Computed minimum direct gap and mean nearest-neighbour distance across crystals that contain tantalum

Here are 8 crystals that contain tantalum, with their minimum direct gap and mean nearest-neighbour distance as calculated with optB88-vdW using CP2K 2026.2.

| crystal | minimum direct gap (eV) | mean nearest-neighbour distance (Å) |
|---|---|---|
| Ta2O5 (Cmmm) | 2.90 | 1.9323 |
| TaAlO4 (P-4m2) | 3.08 | 1.9074 |
| LaTaO4 (P-4m2) | 2.68 | 2.1693 |
| YTaO4 (P-4m2) | 2.85 | 2.1021 |
| LuTaO4 (P-4m2) | 2.74 | 2.0741 |
| TaCu3Se4 (P-43m) | 1.96 | 2.4770 |
| RbLiTa2O6 (Pmm2) | 2.48 | 2.0310 |
| Sr2TaBiO6 (R-3) | 2.57 | 2.1322 |

As a rule, the minimum direct gap falls as the mean nearest-neighbour distance rises in this table. The tendency has exceptions, among them LaTaO4 and RbLiTa2O6. Although the mean nearest-neighbour distance of LaTaO4 is larger, at 2.1693 Å against 2.0310 Å, its minimum direct gap is larger: 2.68 eV against 2.48 eV.